## Films with (100) faces: density of states near the Fermi level and work function

Listed are 9 films with (100) faces with their density of states near the Fermi level and work function, as calculated with r2SCAN in VASP 6.6.1. Structural relaxation preceded the calculations and was done with LDA.

| crystal | crystal structure | film | DOS within 0.2 eV of the Fermi level (states/eV per atom) | work function (eV) |
|---|---|---|---|---|
| Al2GaAsN2(100) | I-4m2 | 5.1 Å | 0.14 | 3.846 |
| HfTi5N6(100) | C2/m | 9.0 Å | 0.33 | 3.044 |
| Al8Co3(100) | C2/m | 8.1 Å | 0.40 | 3.950 |
| InPd2As(100) | Pmn2_1 | 7.1 Å | 0.43 | 4.610 |
| Pd4S(100) | P-42_1c | 10.1 Å | 0.78 | 4.828 |
| NbMoAs2(100) | Imm2 | 8.3 Å | 0.79 | 4.363 |
| Fe2Ni3(100) | C2/m | 10.6 Å | 0.81 | 4.357 |
| VO2(100) | P4_2/mnm | 6.8 Å | 0.81 | 5.597 |
| MnP(100) | – | 8 Å, P at the surface | 0.92 | 4.973 |

The highest density of states near the Fermi level, 0.92 states/eV per atom, belongs to MnP(100), the lowest, 0.14 states/eV per atom, to Al2GaAsN2(100). Crystals with a higher density of states near the Fermi level generally have a larger work function. Although the density of states near the Fermi level of Fe2Ni3(100) is higher than that of Pd4S(100) (0.81 states/eV per atom against 0.78 states/eV per atom), its work function is smaller (4.357 eV against 4.828 eV).